The following table collects the calculated elastic constant C13, density, longitudinal speed of sound and elastic constant C44 of 10 crystals that contain thorium. The calculations were carried out in the unnamed plane-wave code at the PBEsol level.

| crystal | structure | C13 (GPa) | density (g/cm³) | longitudinal speed of sound (km/s) | C44 (GPa) |
|---|---|---|---|---|---|
| ThPt3 | P6_3/mmc | 154 | 18.5 | 3.787 | 28.1 |
| ThRu2Ge2 | I4/mmm | 114 | 10.8 | 4.996 | 76.5 |
| ThLaRu6B4 | P6/mmm | 156 | 10.7 | 5.968 | 93.0 |
| ThPd2Ge2 | I4/mmm | 127 | 10.6 | 4.477 | 63.7 |
| ThBiTe | P4/nmm | 44 | 10.4 | 3.315 | 28.0 |
| Th3Al2 | P4/mbm | 49 | 9.4 | 3.567 | 52.9 |
| ThSbSe | P4/nmm | 50 | 9.3 | 3.902 | 38.3 |
| Th2AlH4 | I4/mcm | 58 | 8.9 | 4.637 | 66.8 |
| ThAl4C4 | I4/m | 82 | 5.8 | 7.315 | 98.2 |
| ThRb2F6 | P-62m | 22 | 5.6 | 3.561 | 14.1 |

A higher density goes, as a rule, with a higher elastic constant C13. Of ThBiTe and ThAl4C4, it is ThBiTe that has the higher density (10.4 g/cm³, against 5.8 g/cm³ for ThAl4C4). Its elastic constant C13, however, is lower: 44 GPa against 82 GPa. Likewise, Th3Al2 has a higher density than Th2AlH4, at 9.4 g/cm³ compared with 8.9 g/cm³, but the elastic constant C13 of Th3Al2 (49 GPa) is lower than that of Th2AlH4 (58 GPa).